Calculated Young's modulus and mean nearest-neighbour distance of crystals of space group C2/m that contain oxygen

Listed below are the Young's modulus and mean nearest-neighbour distance of 8 crystals of space group C2/m that contain oxygen. None of the values is taken from experiment: each was calculated with SevenNet-l3i5, with SevenNet used for the runs.

| crystal | Young's modulus (GPa) | mean nearest-neighbour distance (Å) |
|---|---|---|
| Ba2SrCdFe2O6 | 113 | 2.22 |
| La2ScInO6 | 158 | 2.17 |
| La2YAg3O6 | 69 | 2.15 |
| LaGaO3 | 116 | 2.03 |
| ZnSnO3 | 81 | 2.01 |
| ScInCu2O4 | 100 | 1.93 |
| AlGa3Cu4O8 | 156 | 1.90 |
| LuScTi2O7 | 119 | 1.90 |

For the crystals listed here, the mean nearest-neighbour distance cannot be predicted from the Young's modulus in any clear way. Calculations of this kind do not show whether all of these crystals can be made, and some of them exist only on paper.